Screening of point defects in crystals that contain sulfur by maximum shift of a host atom and outward shift of the neighbours

Here are 15 point defects in crystals that contain sulfur with their maximum shift of a host atom and outward shift of the neighbours. Every value was computed with PET-MAD-S 1.6+D3(BJ), and the runs were done in UPET.

| crystal | crystal structure | defect | max. shift of a host atom (Å) | mean outward shift of neighbours (Å) |
|---|---|---|---|---|
| GaInS2 | R3m | In-on-Ga antisite, cell of 28 atoms | 0.16 | 0.15 |
| Mo4Se3S5 | Pm | Se-on-S antisite (site 4 of 5), cell of 24 atoms | 0.03 | 0.03 |
| Ga4SeS3 | P3m1 | Se-on-S antisite (site 1 of 3), cell of 32 atoms | 0.03 | 0.03 |
| Al4SeS3 | P3m1 | Se vacancy, cell of 31 atoms | 0.28 | -0.26 |
| Zn6SeS5 | P3m1 | S vacancy (site 2 of 5), cell of 35 atoms | 0.58 | -0.29 |
| W3MoS8 | P-6m2 | S-on-W antisite (site 2 of 2), cell of 48 atoms | 0.08 | 0.05 |
| ZrHf2Se3S3 | P3m1 | Zr-on-Hf antisite (site 1 of 2), cell of 36 atoms | 0.03 | 0.02 |
| Sb2Te2S | P1 | Te-on-Sb antisite (site 3 of 6), cell of 30 atoms | 0.47 | 0.14 |
| ZnCdSeS | P3m1 | Se-on-S antisite, cell of 36 atoms | 0.08 | 0.08 |
| Mg2Zn3S5 | R3m | Mg-on-Zn antisite (site 3 of 3), cell of 30 atoms | 0.08 | 0.08 |
| Ga2In2Se3S | P3m1 | Se vacancy (site 3 of 3), cell of 31 atoms | 0.10 | -0.10 |
| WMo3Se5S3 | P3m1 | S vacancy (site 3 of 3), cell of 35 atoms | 0.21 | 0.15 |
| W2Se3S | P3m1 | S-on-W antisite (next to 6 Se), cell of 24 atoms | 0.15 | 0.09 |
| Sb4Se3S3 | Pm | S vacancy (site 2 of 6), cell of 39 atoms | 0.77 | -0.16 |
| WTeS | P-3m1 | Te vacancy, −2.25% biaxial strain in the (0001) plane, cell of 23 atoms | 0.05 | -0.04 |

We see no clear connection between the maximum shift of a host atom and the outward shift of the neighbours across these crystals.